The following table gives calculated values for 11 crystals of space group Pc: the Poisson's ratio and lattice parameter b, obtained with SevenNet-l3i5 in SevenNet 0.13.0.

```
crystal,Poisson's ratio,b (Å)
TiWO4,0.3131,5.067
ScTaO4,0.2633,5.096
ZrWO4,0.3534,5.232
ZrSnS4,0.3052,6.487
TiSnS4,0.3254,6.333
HfWO4,0.3509,5.187
HfNbO4,0.3412,5.188
ZrGeO4,0.3091,4.992
HfGeO4,0.3049,4.944
HfSnS4,0.3072,6.436
Li2AlGaO4,0.2617,5.390
```

Of the crystals in the table, ZrWO4 has the highest Poisson's ratio (0.3534) and Li2AlGaO4 has the lowest Poisson's ratio (0.2617). Comparing the lattice parameter b with the Poisson's ratio, no clear pattern appears in these data. Along the series TiWO4 0.3131, ZrWO4 0.3534, HfWO4 0.3509, where one element moves down its group, the Poisson's ratio does not change in one direction throughout.